Calculated linear thermal expansion coefficient at 300 K, Grüneisen parameter and elastic constant C13 for crystals that contain aluminium

Here are 9 crystals that contain aluminium together with their linear thermal expansion coefficient at 300 K, Grüneisen parameter and elastic constant C13. These values are calculated, not measured: the method is PET-OMAD-S, and the program is UPET.

```
crystal    structure  linear thermal expansion at 300 K (×10⁻⁶/K)  Grüneisen parameter at 300 K  C13 (GPa)
Al3NiPtRh       P4mm                                           13                          2.39     165.15
AlPt5P        P4/mmm                                           10                          2.73     173.48
AlPO4            I-4                                           10                          0.34      12.91
GaAlN2        P4/mmm                                           10                          1.95     159.06
GaAl3As4         R3m                                            5                          0.58      34.23
Al3BAs4          R3m                                            4                          0.59      41.44
AlIn4As5       I-4m2                                            4                          0.49      44.08
AlGa2P3         P3m1                                            4                          0.52      41.49
Al3As2P         P3m1                                            4                          0.47      38.58
```

As a rule, elastic constant C13 and Grüneisen parameter move together in this table. A higher elastic constant C13 tends to come with a larger Grüneisen parameter, though not in every case. Compare AlIn4As5 and GaAl3As4. AlIn4As5 has the higher elastic constant C13, 44.08 GPa against 34.23 GPa. But its Grüneisen parameter, 0.49, is smaller than the 0.58 of GaAl3As4. The elastic constant C13 ranges from 12.91 GPa for AlPO4 up to 173.48 GPa for AlPt5P. If we pick out the 4 crystals that contain arsenic, their mean elastic constant C13 is 39.58 GPa, compared with 110.42 GPa for the remaining ones.